Results for crystals of 5 elements: volume per atom and density

The table lists the volume per atom and density of 13 crystals of 5 elements, calculated with PBEsol in VASP. Unlike the other columns, the mean atomic mass follows from the formula alone.

```json
[
  {"crystal": "CdAg2SnTe2Se2", "structure": "Ama2", "volume per atom (Å³)": 30.149, "mean atomic mass (u)": 107.5, "density (g/cm³)": 5.9},
  {"crystal": "Cs2SnPbBr5Cl", "structure": "Amm2", "volume per atom (Å³)": 38.724, "mean atomic mass (u)": 102.7, "density (g/cm³)": 4.4},
  {"crystal": "Co4CuIrWMo", "structure": "Pm", "volume per atom (Å³)": 11.927, "mean atomic mass (u)": 96.4, "density (g/cm³)": 13.4},
  {"crystal": "Rb2InAgBr5Cl", "structure": "I4mm", "volume per atom (Å³)": 31.205, "mean atomic mass (u)": 82.9, "density (g/cm³)": 4.4},
  {"crystal": "In4Cu4TeSe3S4", "structure": "P1", "volume per atom (Å³)": 22.964, "mean atomic mass (u)": 75.4, "density (g/cm³)": 5.5},
  {"crystal": "AlGa2Sb3As4P2", "structure": "Cm", "volume per atom (Å³)": 23.515, "mean atomic mass (u)": 74.4, "density (g/cm³)": 5.3},
  {"crystal": "Al2GaInSbAs3", "structure": "Amm2", "volume per atom (Å³)": 25.609, "mean atomic mass (u)": 73.1, "density (g/cm³)": 4.7},
  {"crystal": "ZnCuAgSiSe4", "structure": "I-4", "volume per atom (Å³)": 22.170, "mean atomic mass (u)": 72.6, "density (g/cm³)": 5.4},
  {"crystal": "Ba2LaCu2BiO7", "structure": "Pmm2", "volume per atom (Å³)": 14.849, "mean atomic mass (u)": 66.3, "density (g/cm³)": 7.4},
  {"crystal": "Zn5CdTeSeS4", "structure": "Cm", "volume per atom (Å³)": 21.895, "mean atomic mass (u)": 64.5, "density (g/cm³)": 4.9},
  {"crystal": "Al3Ga2InAs2P4", "structure": "Cm", "volume per atom (Å³)": 21.922, "mean atomic mass (u)": 50.7, "density (g/cm³)": 3.8},
  {"crystal": "ScTiRuBiO6", "structure": "R3", "volume per atom (Å³)": 11.997, "mean atomic mass (u)": 49.9, "density (g/cm³)": 6.9},
  {"crystal": "SrCaTaAlO6", "structure": "F-43m", "volume per atom (Å³)": 11.522, "mean atomic mass (u)": 43.2, "density (g/cm³)": 6.2}
]
```

At 13.4 g/cm³, the density of Co4CuIrWMo is the highest in the set. The density of Al3Ga2InAs2P4, 3.8 g/cm³, is the lowest. Crystals with a higher density tend to have a smaller volume per atom, though not without exception. One exception is CdAg2SnTe2Se2 compared with Al3Ga2InAs2P4. Its density of 5.9 g/cm³ exceeds the 3.8 g/cm³ of Al3Ga2InAs2P4, while its volume per atom of 30.149 Å³ is larger than the 21.922 Å³ of Al3Ga2InAs2P4. The mean atomic mass explains why CdAg2SnTe2Se2 is the denser of the two despite its larger volume per atom: 107.5 u for CdAg2SnTe2Se2, compared with 50.7 u for Al3Ga2InAs2P4. Averaged over the 4 crystals that contain copper, the density is 7.9 g/cm³. For the rest of the table the mean is 5.2 g/cm³.